# The net spin moment per atom, degree of spin polarisation near the Fermi level and density of states near the Fermi level of crystals that contain bismuth

For this report I calculated the net spin moment per atom, degree of spin polarisation near the Fermi level and density of states near the Fermi level of 8 crystals that contain bismuth with PBEsol, using GPAW 26.7.0, and the results are collected in the table. The mean atomic mass in the table is not a result of my calculations. It follows directly from the formula of each crystal.

| crystal | structure | net moment per atom (μB) | degree of spin polarisation (%) | mean atomic mass (u) | DOS within 0.2 eV of the Fermi level (states/eV per atom) |
|---|---|---|---|---|---|
| CaCoNiBi2 | I-4m2 | 0.190 | 40 | 115.13 | 0.9 |
| MgMnBi | half-Heusler | 1.232 | 78 | 96.07 | 0.9 |
| Co2Cu3AgBi2 | R3m | 0.170 | 32 | 104.29 | 0.9 |
| MnBiSeS | P3m1 | 0.734 | 24 | 93.74 | 0.7 |
| CoRuBi2O6 | C2/m | 0.115 | 1 | 67.40 | 0.5 |
| Al2RuBiO6 | R3 | 0.100 | 92 | 46.00 | 0.4 |
| MnFeBi2O6 | R3 | 0.700 | 97 | 62.47 | 0.4 |
| La2NiBiO6 | P4/mmm | 0.044 | 8 | 64.15 | 0.2 |

The 4 crystals that contain oxygen have a mean density of states near the Fermi level of 0.4 states/eV per atom, while the others have a mean of 0.8 states/eV per atom. In general I found that a higher density of states near the Fermi level goes together with a higher mean atomic mass, but not in every case. An example that breaks the pattern is Al2RuBiO6 compared with La2NiBiO6. Its density of states near the Fermi level (0.4 states/eV per atom) is higher than that of La2NiBiO6 (0.2 states/eV per atom), and still its mean atomic mass (46.00 u) is lower than the 64.15 u of La2NiBiO6.